All 21 crystals of space group R-3m that contain oxygen in the table were run through Quantum ESPRESSO 7.5 with PBEsol to obtain their band gap and volume per atom.

| crystal | band gap (eV) | volume per atom (Å³) |
|---|---|---|
| LiAlO2 | 6.3 | 8.06 |
| LiMoO2 | 0.0 | 8.79 |
| Al3NO3 | 4.1 | 9.11 |
| ZrSiO4 | 1.5 | 9.32 |
| CoPdO2 | 0.0 | 10.11 |
| Mn3ZnO4 | 0.0 | 10.24 |
| Zn3CdO4 | 0.3 | 10.48 |
| Ti3NO3 | 0.0 | 10.66 |
| CuPdO2 | 0.0 | 10.94 |
| Ca3As2O8 | 3.9 | 12.61 |
| Sr3P2O8 | 5.6 | 12.63 |
| TlAuO2 | 0.0 | 14.16 |
| Ba2SrZr2Nb2O12 | 2.2 | 14.22 |
| Sr3Tc2O8 | 0.0 | 14.61 |
| LiAu3O2 | 0.9 | 15.84 |
| Au2IO3 | 0.0 | 16.98 |
| LaZnPO | 1.1 | 17.93 |
| Na3LiO2 | 1.1 | 18.21 |
| HgPbO2 | 1.1 | 20.37 |
| K2Sn2O3 | 1.0 | 20.97 |
| Cs2O | 1.0 | 33.54 |

At the top of the range sits Cs2O, with a volume per atom of 33.54 Å³. LiAlO2 is at the bottom with 8.06 Å³. No clear relation between volume per atom and band gap shows up in this table.